This record gives calculated minimum direct gap and ionisation energy for 10 films with (010) faces. The calculations were run in CP2K with PBE+D3(BJ). Structural relaxation had been done separately, with PBEsol.

```
crystal,crystal structure,film,minimum direct gap (eV),ionisation energy (eV)
Hg5Te4Se(010),Cm,6.8 Å,0.880,4.69
InTe(010),C2/m,8.9 Å,0.692,4.94
ZnCd3HgTe5(010),Cm,6.8 Å,1.423,5.08
Ga3AsP2(010),Cm,5.8 Å,0.655,5.32
AlInP2(010),Cm,6.0 Å,1.292,5.63
MgZn3O4(010),Cm,4.9 Å,1.914,5.86
Cd2SnO4(010),Pbam,10.0 Å,0.719,5.90
Si2GeN4(010),P2_1/m,4.4 Å,0.733,6.04
SnSiO4(010),Cmmm,9.7 Å,1.403,6.93
GeSnO4(010),Cmmm,6.6 Å,1.258,7.67
```

Across these crystals, the minimum direct gap gave no useful indication of the ionisation energy. The 4 crystals that contain oxygen had a mean minimum direct gap of 1.323 eV, the others one of 0.946 eV. ZnCd3HgTe5(010) (1.423 eV) and SnSiO4(010) (1.403 eV) were nearly equal in minimum direct gap. The ionisation energy, however, was 5.08 eV for ZnCd3HgTe5(010) and 6.93 eV for SnSiO4(010). The minimum direct gap was largest for MgZn3O4(010) (1.914 eV) and smallest for Ga3AsP2(010) (0.655 eV).